Density, maximum zone-centre phonon frequency without LO shift and lattice parameter a of crystals of space group R-3 that contain oxygen

The table below lists density, maximum zone-centre phonon frequency without LO shift and lattice parameter a for 7 crystals of space group R-3 that contain oxygen. All values are calculated, using rigid-ion Morse in LAMMPS 22 Jul 2025.

| crystal | density (g/cm³) | max. phonon at Γ, no LO shift (cm⁻¹) | a (Å) |
|---|---|---|---|
| MnSnO3 | 6.053 | 733.9 | 5.364 |
| MgSnO3 | 5.539 | 751.5 | 5.282 |
| ZnSnO3 | 6.869 | 755.6 | 5.249 |
| ScAlO3 | 3.972 | 844.0 | 5.019 |
| MgGeO3 | 4.849 | 864.4 | 4.959 |
| MnSiO3 | 4.420 | 902.7 | 4.886 |
| MgSiO3 | 3.602 | 918.6 | 4.819 |

The maximum zone-centre phonon frequency without LO shift ranges from 733.9 cm⁻¹ for MnSnO3 to 918.6 cm⁻¹ for MgSiO3. The crystal ranked first by lattice parameter a is last by maximum zone-centre phonon frequency without LO shift, and so on down the list.